Point defects in crystals that contain tellurium: outward shift of the neighbours, defect formation energy and maximum shift of a host atom

For 13 point defects in crystals that contain tellurium, we calculated the outward shift of the neighbours, defect formation energy and maximum shift of a host atom. The calculations used PET-OMat-S+D3(BJ) and were carried out in UPET.

\begin{tabular}{lrrrrr}
\hline
crystal & crystal structure & defect & mean outward shift of neighbours (Å) & defect formation energy (eV) & max. shift of a host atom (Å) \\
\hline
Mo4TeSe4S3 & Pm & Mo vacancy (next to 3 S, 2 Se and 1 Te), cell of 23 atoms & -0.034 & 4.90 & 0.497 \\
Mo4Te3S5 & P3m1 & Mo vacancy (site 1 of 4), cell of 35 atoms & -0.054 & 3.77 & 0.179 \\
Cd2TeSe & P3m1 & Te vacancy, +1.5\% biaxial strain in the (0001) plane, cell of 35 atoms & -0.384 & 2.50 & 0.768 \\
MnBi2Te2Se2 & R-3m & Se vacancy, cell of 27 atoms & -0.013 & 2.34 & 0.280 \\
GaInTe2 & P-6m2 & Ga-on-Te antisite (next to 3 In), cell of 32 atoms & -0.323 & 2.12 & 0.344 \\
Bi3SbTe6 & R3m & Te vacancy (site 5 of 6), cell of 29 atoms & -0.070 & 1.97 & 0.090 \\
Sb4Te5Se & R-3m & Te vacancy (site 1 of 3), cell of 29 atoms & -0.111 & 1.66 & 0.189 \\
Sb6Te8Se & Cm & Te vacancy (site 5 of 8), cell of 29 atoms & -0.102 & 1.40 & 0.178 \\
Sb2Te2S & R3m & Sb vacancy (3-fold site), cell of 34 atoms & 0.301 & 1.09 & 0.343 \\
MgCdTe2 & P-4m2 & Cd-on-Mg antisite, cell of 32 atoms & 0.047 & 0.91 & 0.048 \\
BiSbTe3 & Pmc2\_1 & Te-on-Bi antisite (site 1 of 2), cell of 40 atoms & -0.035 & 0.85 & 0.121 \\
Bi5SbTe8Se & Cm & Se-on-Te antisite (site 6 of 8), cell of 30 atoms & -0.039 & -0.19 & 0.055 \\
BiSb3Te3Se3 & R3m & Bi-on-Sb antisite (site 2 of 3), cell of 30 atoms & 0.057 & -0.33 & 0.097 \\
\hline
\end{tabular}

Crystals with a higher defect formation energy tend to have a larger maximum shift of a host atom as well. The Mo vacancy in Mo4Te3S5 and the Ga-on-Te antisite in GaInTe2 break the pattern. The defect formation energy of the Mo vacancy in Mo4Te3S5, 3.77 eV, is higher than the 2.12 eV of the Ga-on-Te antisite in GaInTe2. Even so, its maximum shift of a host atom is smaller: 0.179 Å against 0.344 Å. Among the crystals, 7 contain antimony. Their mean maximum shift of a host atom is 0.153 Å, compared with 0.353 Å for the others. Of all the crystals here, the Te vacancy in Cd2TeSe has the largest maximum shift of a host atom, at 0.768 Å. The Cd-on-Mg antisite in MgCdTe2 has the smallest, at 0.048 Å. These are neutral defects. The energies take the pure elements as the source and sink of atoms.